The shear modulus, density, transverse speed of sound and elastic constant C11 in this table belong to 9 crystals of space group Fd-3m and result from calculations with PBEsol in Quantum ESPRESSO.

```
crystal   shear modulus (GPa)  density (g/cm³)  transverse speed of sound (km/s)  C11 (GPa)
TaW                      87.5             18.4                             2.180      401.4
Ta2Cd2O7                 87.5              8.3                             3.246      275.0
WS2                      59.4              8.2                             2.695      162.7
Nb2Cd2O7                 80.5              6.2                             3.592      259.9
HfS2                     30.9              6.0                             2.267       73.8
LiGa                     32.2              4.4                             2.712       70.3
SnS2                     27.3              4.4                             2.497       66.8
LiZn                     30.9              4.4                             2.662       67.9
LiAl                     35.7              1.8                             4.464       72.9
```

- In general, a higher shear modulus goes with a higher elastic constant C11 in this table.
- The tendency breaks for LiGa and HfS2. With 32.2 GPa against 30.9 GPa, the shear modulus of LiGa is higher, yet its elastic constant C11 (70.3 GPa) is lower than that of HfS2 (73.8 GPa).
- The mean shear modulus is 32.9 GPa for the 3 crystals that contain lithium and 62.2 GPa for the rest.